The following 9 crystals of space group P3m1 are shown with formation energy and volume per atom. The calculations used MACE-MPA-0 and were run in MACE 0.3.16. The mean atomic mass is not a calculated result. It follows from the formula.

```
crystal      formation energy (eV/atom)  mean atomic mass (u)  volume per atom (Å³)
LaLu2AlO6                       -3.3027                  61.2                 12.79
ZrHfTiPb3O9                     -2.5859                  72.2                 14.26
MgZn3O4                         -1.8708                  35.6                 12.35
Zn3CdSe4                        -0.6863                  78.1                 25.27
AgGaS2                          -0.3684                  60.4                 19.54
AlCoRh                          -0.2709                  62.9                 13.11
Pt5Rh2Ru7                        0.0129                 134.9                 14.54
Si3SnC4                          0.0808                  31.4                 11.93
SiSn                             0.1502                  73.4                 27.34
```

The volume per atom ranges from 11.93 Å³ for Si3SnC4 to 27.34 Å³ for SiSn. A higher mean atomic mass goes with a larger volume per atom in most cases here. An exception is ZrHfTiPb3O9. It has a higher mean atomic mass than AgGaS2 (72.2 u and 60.4 u), yet a smaller volume per atom (14.26 Å³ and 19.54 Å³). Crystals that contain oxygen, 3 of them, have a mean volume per atom of 13.13 Å³. The remaining ones have a mean of 18.62 Å³.